### Computed values of electronic permittivity and static permittivity across crystals of space group Immm

The following table contains 13 crystals of space group Immm. For each, the electronic permittivity and static permittivity were computed with PBEsol in VASP.

| crystal | electronic relative permittivity | static relative permittivity |
|---|---|---|
| TiGe3O8 | 5.232 | 26.4 |
| AlGa2N3 | 6.939 | 36.6 |
| K3Na2Cl5 | 2.457 | 8.6 |
| Mg2ZnO3 | 3.790 | 13.7 |
| Rb6TeSe2 | 3.459 | 6.1 |
| HfTiGe2O8 | 5.312 | 33.1 |
| Na2PtS2 | 6.636 | 14.3 |
| Y2InN3 | 9.347 | 45.7 |
| CsO | 3.289 | 7.7 |
| RbO | 2.772 | 6.1 |
| Ti2GeSnO8 | 5.879 | 115.6 |
| LiC | 3.430 | 6.2 |
| Li2PdO2 | 5.475 | 11.7 |

A higher electronic permittivity mostly goes together with a higher static permittivity in this table. One departure from the trend concerns Rb6TeSe2 and K3Na2Cl5. With an electronic permittivity of 3.459, Rb6TeSe2 lies above K3Na2Cl5 at 2.457, but its static permittivity, 6.1, is lower than that of K3Na2Cl5, 8.6.

The tendency likewise fails for AlGa2N3 relative to Ti2GeSnO8. With values of 6.939 and 5.879, the electronic permittivity of AlGa2N3 is higher, whereas its static permittivity (36.6) is lower than that of Ti2GeSnO8 (115.6). The highest electronic permittivity in the table belongs to Y2InN3 (9.347), the lowest to K3Na2Cl5 (2.457).